Results for point defects in crystals that contain germanium, maximum gap near the Fermi level and defect formation energy

The table lists 11 point defects in crystals that contain germanium. For each, the maximum gap near the Fermi level and defect formation energy come from PBE calculations run in CP2K.

```
crystal        crystal structure                                               defect  max. gap near the Fermi level (eV)  defect formation energy (eV)
SiGe3O8                     Immm            O vacancy (site 3 of 3), cell of 35 atoms                                 1.5                           4.0
Si2GeN4                     Imma  N vacancy (next to 2 Ge and 2 Si), cell of 27 atoms                                 0.9                           3.6
GeP                            –    Ge vacancy (site 3 of 3), sheet, cell of 35 atoms                                 0.3                           1.6
SiGe3S8                       C2            S vacancy (site 1 of 4), cell of 23 atoms                                 1.0                           1.3
Zr2SiGeO8                  P-4m2  O vacancy (next to 1 Ge and 1 Zr), cell of 23 atoms                                 3.8                           3.9
SiGe2                       Imm2   Si-on-Ge antisite (next to 4 Ge), cell of 30 atoms                                 0.5                           0.0
GeO2                    P4_2/mnm                     H interstitial, cell of 25 atoms                                 1.1                           1.1
SiGeO4                      Cmmm  O vacancy (next to 1 Ge and 2 Si), cell of 23 atoms                                 3.0                           4.2
SiGe                 zinc blende                  Si-on-Ge antisite, cell of 54 atoms                                 0.7                          -0.1
Si3Ge2                       R3m   Si-on-Ge antisite (next to 4 Ge), cell of 40 atoms                                 0.6                           0.1
Hf4Si2GeSnO16              P-4m2            O vacancy (site 1 of 4), cell of 23 atoms                                 1.5                           5.5
```

Of the crystals in the table, the O vacancy in Zr2SiGeO8 has the largest maximum gap near the Fermi level, 3.8 eV, and the Ge vacancy in GeP the smallest maximum gap near the Fermi level, 0.3 eV. As a tendency, a larger maximum gap near the Fermi level goes with a higher defect formation energy. Not every pair follows the tendency. The Si-on-Ge antisite in SiGe has a larger maximum gap near the Fermi level than the Ge vacancy in GeP (0.7 eV against 0.3 eV), yet its defect formation energy of -0.1 eV is lower than the 1.6 eV of the Ge vacancy in GeP. For the 5 crystals that contain oxygen, the maximum gap near the Fermi level averages 2.2 eV. The remaining crystals average 0.7 eV. All defects here are neutral. Their energies refer to atoms exchanged with the pure elements.